Results for point defects in crystals that contain tellurium: change in volume per atom, distance to the site's neighbours and density of states near the Fermi level

Below are the change in volume per atom, distance to the site's neighbours and density of states near the Fermi level of 19 point defects in crystals that contain tellurium. All values were calculated at the rVV10 level with the unnamed code.

```
crystal      crystal structure                      defect  change in volume (%)  mean distance to neighbours (Å)  DOS within 0.4 eV of the Fermi level (states/eV per atom)
Ga2GeSb2Te7               P3m1  Pb-doped, cell of 48 atoms                 1.723                           3.1807                                                       0.45
Hf5Te3Se7                 P3m1  Sn-doped, cell of 45 atoms                 1.203                           2.9585                                                       0.24
Hf2Te3Se                  P3m1  As-doped, cell of 24 atoms                 0.943                           2.6607                                                       0.37
HfTe2                CdI2 type   I-doped, cell of 27 atoms                 0.564                           3.0407                                                       0.32
In2Te3                    R-3m  Ca-doped, cell of 35 atoms                 0.511                           3.1513                                                       0.44
Mo4Te5Se3                   Pm   W-doped, cell of 24 atoms                 0.266                           2.8018                                                       0.36
VReMo2Te8                 Pmm2                    6.25% Br                 0.204                           2.6699                                                       0.51
MgSiTe3                    R3m  Al-doped, cell of 35 atoms                 0.160                           2.8399                                                       0.54
VMo3Te8                     Pm  Br-doped, cell of 24 atoms                 0.073                           2.5973                                                       0.43
VWTe2Se2                 P-6m2   I-doped, cell of 24 atoms                 0.039                           2.7299                                                       0.32
Sc2GeTe2Se2                R3m  Br-doped, cell of 28 atoms                 0.014                           2.8106                                                       0.30
SiTe2                CdI2 type                    6.25% Al                -0.033                           2.8087                                                       0.56
WMoTe4                  P2_1/m  Ta-doped, cell of 24 atoms                -0.537                           2.8653                                                       0.36
In3Te4                    R-3m  Ge-doped, cell of 28 atoms                -0.627                           3.0449                                                       0.33
Zr3Te2                  I4/mmm  Br-doped, cell of 25 atoms                -0.630                           2.9179                                                       0.74
Hf3Te2                  I4/mmm                     5.56% S                -1.001                           2.6731                                                       0.61
ReMo3Te8                  Pmm2                    6.25% Sb                -1.007                           2.7966                                                       0.46
Ge2Sb2Te5                P-3m1  Pt-doped, cell of 36 atoms                -2.414                           2.7857                                                       0.30
MoTe2                   P2_1/m                    12.5% As                -2.790                           2.6903                                                       0.42
```

The density of states near the Fermi level ranges from 0.24 states/eV per atom for Sn-doped Hf5Te3Se7 to 0.74 states/eV per atom for Br-doped Zr3Te2. The density of states near the Fermi level does not follow the change in volume per atom in any recognisable pattern here. With changes in volume per atom of -0.627 % and -0.630 %, Ge-doped In3Te4 and Br-doped Zr3Te2 hardly differ in this respect, whereas their densities of states near the Fermi level of 0.33 states/eV per atom and 0.74 states/eV per atom do.